For this exercise I calculated the Fermi velocity, degree of spin polarisation near the Fermi level and net spin moment per atom of 7 crystals of space group R-3m that contain platinum with r2SCAN, running VASP, and collected the results in the table below. I took crystal structures that had already been relaxed with PBEsol.

```
crystal  mean Fermi velocity (×10⁵ m/s)  degree of spin polarisation (%)  net moment per atom (μB)
NiPt                               5.40                               47                       0.5
MnNi2Pt                            3.69                               57                       1.3
CoPt                               4.46                               62                       1.1
Fe2NiPt                            3.67                               66                       1.7
Co2PtRh                            3.67                               68                       1.2
FeNi2Pt                            3.52                               69                       1.2
CoNi2Pt                            3.52                               72                       0.9
```

I see a tendency for degree of spin polarisation near the Fermi level and Fermi velocity to move in opposite directions, with some exceptions. Among the exceptions I count CoPt and MnNi2Pt. Here the crystal with the higher degree of spin polarisation near the Fermi level, CoPt (62 % against 57 %), has the higher Fermi velocity (4.46 ×10⁵ m/s against 3.69 ×10⁵ m/s).